Calculated maximum atomic spin moment and density of states near the Fermi level of point defects in crystals that contain copper

The table lists the maximum atomic spin moment and density of states near the Fermi level of 9 point defects in crystals that contain copper, calculated with r2SCAN in the unnamed plane-wave code. The crystal structures were relaxed beforehand with PBE.

| crystal | crystal structure | defect | max. spin moment of an atom (μB) | DOS within 0.4 eV of the Fermi level (states/eV per atom) |
|---|---|---|---|---|
| Cu2As2O7 | C2 | 25% Ag | 0.71 | 0.04 |
| AlCu | C2/m | Fe-doped, cell of 30 atoms | 2.86 | 0.24 |
| Zn2NiCu | Pmmm | Fe-doped, −2.4% biaxial strain in the (010) plane, cell of 32 atoms | 2.75 | 0.38 |
| MnCuAs | Pnma | Cu-on-As antisite, cell of 24 atoms | 4.07 | 0.40 |
| ZnCuO2 | P-4m2 | Al-doped, cell of 32 atoms | 0.57 | 0.43 |
| Zr2Co6Cu6P7 | Pm | 14.3% C | 1.19 | 0.44 |
| In2CuO4 | spinel | Cu vacancy, cell of 27 atoms | 0.87 | 0.44 |
| Fe2Ni2CuAu | Pm | 25% Zn | 3.01 | 0.74 |
| Co2Cu | I4/mmm | Cu vacancy, cell of 26 atoms | 1.93 | 0.77 |

Within this table, the density of states near the Fermi level does not follow the maximum atomic spin moment in any clear way. The mean maximum atomic spin moment is 0.72 μB for the 3 crystals that contain oxygen and 2.63 μB for the others.